# Table of density and volume per atom for crystals of space group Fm-3m

For 8 crystals of space group Fm-3m, the table gives the density and volume per atom as calculated with PBE in the unnamed plane-wave code.

| crystal | density (g/cm³) | volume per atom (Å³) |
|---|---|---|
| Rb3Sn | 3.08 | 50.5 |
| K3Pd | 2.40 | 38.8 |
| TiGeSn2Se6 | 5.43 | 25.5 |
| Rb2ZnPdC6N6 | 2.38 | 21.8 |
| Sc3As | 4.33 | 20.1 |
| WGe2 | 9.50 | 19.2 |
| CsRe3 | 16.20 | 17.7 |
| Ti2OsC6 | 7.88 | 8.4 |

No crystal here exceeds Rb3Sn in volume per atom, and none falls below Ti2OsC6. As a tendency, the density is lower in those crystals whose volume per atom is larger. Rb3Sn and Rb2ZnPdC6N6 go against this tendency: Rb3Sn has the larger volume per atom of the two (50.5 Å³ against 21.8 Å³), yet its density, 3.08 g/cm³, is higher than that of Rb2ZnPdC6N6, 2.38 g/cm³. Since density is mean atomic mass over volume per atom, Rb3Sn can exceed Rb2ZnPdC6N6 in density despite its larger volume per atom. Its atoms are heavier on average, at 93.8 u compared with 31.2 u.